# Films with (111) faces compared by surface energy, mean nearest-neighbour distance and work function

Calculated values of surface energy, mean nearest-neighbour distance and work function for 10 films with (111) faces follow. All runs used PBEsol in VASP 6.6.1.

| crystal | crystal structure | film | surface energy (J/m²) | mean nearest-neighbour distance (Å) | work function (eV) |
|---|---|---|---|---|---|
| In2Au(111) | antifluorite | 7.5 Å | 0.7 | 2.83 | 3.975 |
| LaSn3(111) | Cu3Au type | 5.5 Å | 0.7 | 3.20 | 3.641 |
| Al2Cu(111) | antifluorite | 13.2 Å | 1.4 | 2.46 | 4.236 |
| CoSi2(111) | fluorite | 12.3 Å | 1.7 | 2.28 | 5.071 |
| FePd3(111) | Cu3Au type | 11.0 Å | 1.8 | 2.63 | 5.130 |
| Ni3Ge(111) | Cu3Au type | 6.1 Å | 1.9 | 2.46 | 4.933 |
| TiPd3(111) | Cu3Au type | 6.7 Å | 2.0 | 2.66 | 5.019 |
| MnPt3(111) | Cu3Au type | 8.9 Å | 2.0 | 2.70 | 5.335 |
| Ni3Pt(111) | Cu3Au type | 8.3 Å | 2.1 | 2.50 | 5.350 |
| Ru(111) | fcc | 13.0 Å | 2.7 | 2.61 | 5.115 |

Surface energy and work function mostly rise together here. TiPd3(111) runs against this: its surface energy is higher than that of FePd3(111) (2.0 J/m² against 1.8 J/m²), but its work function is smaller (5.019 eV against 5.130 eV).